The data set covers 17 films that contain silicon. For each of them the table gives the band gap, electron affinity and ionisation energy, calculated with PBE+D3(BJ) in GPAW 26.7.0. Before these calculations, the crystal structures were relaxed with PBEsol.

| crystal | crystal structure | film | band gap (eV) | electron affinity (eV) | ionisation energy (eV) |
|---|---|---|---|---|---|
| SiGe2Pb(11-20) | R3m | 4.2 Å | 0.36 | 4.2 | 4.605 |
| Si15As2N18(0001) | – | 7 Å, As at the surface | 1.18 | 4.1 | 5.328 |
| SiGeO4(010) | Cmmm | 15.3 Å | 2.32 | 5.3 | 7.650 |
| K2SiF6(110) | Fm-3m | 11.5 Å | 6.89 | 1.4 | 8.297 |
| Si3N4(0001) | P6_3/m | 5.8 Å | 2.34 | 3.6 | 5.961 |
| MgSiN2(110) | I-42d | 9.8 Å | 2.66 | 2.6 | 5.310 |
| CdSiP2(11-20) | R3m | 7.8 Å | 0.53 | 4.6 | 5.145 |
| ZnSiN2(010) | Pna2_1 | 9.4 Å | 2.54 | 3.5 | 6.057 |
| SnGeSiC(11-20) | P3m1 | 7.4 Å | 0.31 | 4.2 | 4.497 |
| Si2Ge3C(11-20) | P3m1 | 3.7 Å | 0.45 | 4.2 | 4.695 |
| SiCO4(110) | C222_1 | 13.3 Å | 2.87 | 5.3 | 8.142 |
| Si15P2N18(0001) | – | 7 Å, P at the surface | 1.51 | 4.3 | 5.804 |
| SiO2(0001) | P3_221 | 7.3 Å | 3.71 | 4.8 | 8.489 |
| SiGe2Sn(11-20) | R3m | 8.2 Å, H-capped | 1.12 | 3.3 | 4.431 |
| MgSiO3(100) | C2/m | 20.7 Å | 3.37 | 3.2 | 6.526 |
| Si2GeN4(010) | P2_1/m | 4.4 Å | 0.73 | 5.2 | 5.895 |
| Mg2Si(110) | antifluorite | 11.2 Å | 0.16 | 3.7 | 3.901 |

Of all the crystals here, SiO2(0001) has the highest ionisation energy (8.489 eV) and Mg2Si(110) the lowest ionisation energy (3.901 eV). As a rule, the band gap is larger where the ionisation energy is higher, though not in every case. Against this tendency, the band gap of SiGeO4(010) (2.32 eV) is smaller than that of MgSiN2(110) (2.66 eV), although SiGeO4(010) has a higher ionisation energy (7.650 eV against 5.310 eV). Of the crystals in the table, 4 contain oxygen. Their mean ionisation energy is 7.702 eV, while the others average 5.379 eV.